Each row of the table is one of 7 point defects in crystals that contain sulfur, with its outward shift of the neighbours and maximum shift of a host atom as obtained from CHGNet 0.3.0+D3(BJ) calculations in the chgnet package.

```
crystal,crystal structure,defect,mean outward shift of neighbours (Å),max. shift of a host atom (Å)
GeSnSeS3,P3m1,"S vacancy (site 3 of 3), cell of 23 atoms",0.183,0.214
WSeS,P6_3mc,"S-on-W antisite, cell of 24 atoms",0.104,0.121
W2SeS3,–,"Se-on-S antisite (site 3 of 3), sheet, cell of 36 atoms",0.005,0.025
W2Se3S,P3m1,"Se vacancy (site 3 of 3), cell of 23 atoms",0.005,0.043
Mo2Se3S,P3m1,"Mo vacancy (next to 3 S and 3 Se), cell of 23 atoms",-0.035,0.060
In4TeSeS2,P3m1,"S-on-Te antisite (site 1 of 2), cell of 48 atoms",-0.203,0.203
Ga2In2Se3S,R3m,"Se vacancy (site 3 of 3), cell of 31 atoms",-0.223,0.227
```

At 0.183 Å, the outward shift of the neighbours of the S vacancy in GeSnSeS3 is the largest in this set, while the Se vacancy in Ga2In2Se3S has the smallest outward shift of the neighbours, -0.223 Å. In this table, the maximum shift of a host atom and the outward shift of the neighbours show no clear relation to each other.